Below are lattice parameter a, Poisson's ratio and elastic constant C44 for 13 crystals of space group P6_3/mmc that contain carbon. These are calculated values, obtained with PET-OMAD-S in UPET 0.3.1. The atomic mass column is taken from the formula. It was not calculated.

```
crystal   mean atomic mass (u)  a (Å)  Poisson's ratio  C44 (GPa)
C                         12.0   2.50           0.0857      433.8
Ta3SiC2                   99.2   3.13           0.3005      189.7
V4InC3                    44.3   2.95           0.2469      124.7
Sn2CS                     70.4   3.58           0.2661       48.4
Nb2AsC                    68.2   3.30           0.2602      162.4
Ti3GaC2                   39.6   3.06           0.2067      117.8
Ta2Al3C4                  54.5   3.28           0.2228      169.3
Ti3Al3C5                  25.9   3.21           0.2105      165.2
TaC                       96.5   3.69           0.3527      130.0
AlMo3C2                   56.5   3.01           0.2914      137.7
Ti2Al3C4                  25.0   3.24           0.2113      160.0
Ti3SiC2                   32.6   3.04           0.2074      161.3
Ta2PC                    101.2   3.27           0.2612      200.1
```

For TaC the Poisson's ratio is 0.3527, the highest value here. For C it is 0.0857, the lowest value. A higher mean atomic mass tends to go with a higher Poisson's ratio. This is a tendency, not a strict rule.

Ti3GaC2 and Ti2Al3C4 go against this tendency. Ti3GaC2 has the higher mean atomic mass of the two (39.6 u against 25.0 u). Yet its Poisson's ratio is lower: 0.2067 against 0.2113. Mean Poisson's ratio: 0.2843 for the 4 crystals that contain tantalum, 0.2207 for the rest.